For each of 10 films that contain germanium, we calculated the electron affinity, ionisation energy and band gap with LDA, using SIESTA. All calculations start from structures previously relaxed with PBEsol.

\begin{tabular}{lrrrrr}
\hline
crystal & crystal structure & film & electron affinity (eV) & ionisation energy (eV) & band gap (eV) \\
\hline
Si5Ge(100) & I-4m2 & 7.8 Å, H-capped & 3.6 & 4.8 & 1.121 \\
SiGe3(10-11) & R-3m & 10.3 Å, H-capped & 3.7 & 4.6 & 0.909 \\
SiGe(001) & C2/c & 11.1 Å, H-capped & 3.8 & 4.9 & 1.136 \\
GeSe(11-20) & R3m & 3.9 Å & 4.2 & 5.1 & 0.862 \\
MgGeO3(001) & C2/m & 12.5 Å & 4.3 & 6.6 & 2.348 \\
Ge2TeS(010) & Cm & 9.9 Å & 4.3 & 4.9 & 0.569 \\
SiGeN2O(010) & Cc & 8.5 Å & 4.4 & 6.8 & 2.345 \\
ZnGeN2(100) & Pna2\_1 & 13.6 Å & 4.5 & 5.6 & 1.132 \\
ZnGeP2(110) & I-42d & 5.8 Å & 5.3 & 5.4 & 0.153 \\
SiGeO4(010) & Cmmm & 6.1 Å & 5.8 & 8.3 & 2.413 \\
\hline
\end{tabular}

The ionisation energy ranges from 4.6 eV for SiGe3(10-11) to 8.3 eV for SiGeO4(010). On the whole, the higher the ionisation energy, the larger the electron affinity. Compare MgGeO3(001) and ZnGeP2(110). The ionisation energy of MgGeO3(001) (6.6 eV) is higher than that of ZnGeP2(110) (5.4 eV), but the electron affinity of MgGeO3(001) (4.3 eV) is smaller than that of ZnGeP2(110) (5.3 eV).